**Calculated band gaps for crystals that contain aluminium**

For 8 crystals that contain aluminium, band gaps were computed with r2SCAN, using Quantum ESPRESSO, and are collected below. For the structures, a prior PBEsol relaxation was used. The mean atomic mass is not a calculated result but follows directly from the formula.

```json
[
  {"crystal": "AlCo3C", "structure": "Pm-3m", "mean atomic mass (u)": 43.2, "band gap (eV)": 0.0},
  {"crystal": "AlCo", "structure": "CsCl type", "mean atomic mass (u)": 43.0, "band gap (eV)": 0.0},
  {"crystal": "AlFe", "structure": "CsCl type", "mean atomic mass (u)": 41.4, "band gap (eV)": 0.0},
  {"crystal": "TaNbAl2O8", "structure": "Pnc2", "mean atomic mass (u)": 38.0, "band gap (eV)": 3.4},
  {"crystal": "Al2BP3", "structure": "P3m1", "mean atomic mass (u)": 26.3, "band gap (eV)": 1.2},
  {"crystal": "AlB3P4", "structure": "P-43m", "mean atomic mass (u)": 22.9, "band gap (eV)": 1.1},
  {"crystal": "Al2O3", "structure": "Cmcm", "mean atomic mass (u)": 20.4, "band gap (eV)": 5.3},
  {"crystal": "Al2BN3", "structure": "P3m1", "mean atomic mass (u)": 17.8, "band gap (eV)": 3.6}
]
```

There is a general tendency for a larger band gap to come with a lower mean atomic mass. Compared with AlB3P4, TaNbAl2O8 has a larger band gap, 3.4 eV against 1.1 eV, and nevertheless a higher mean atomic mass, 38.0 u against 22.9 u.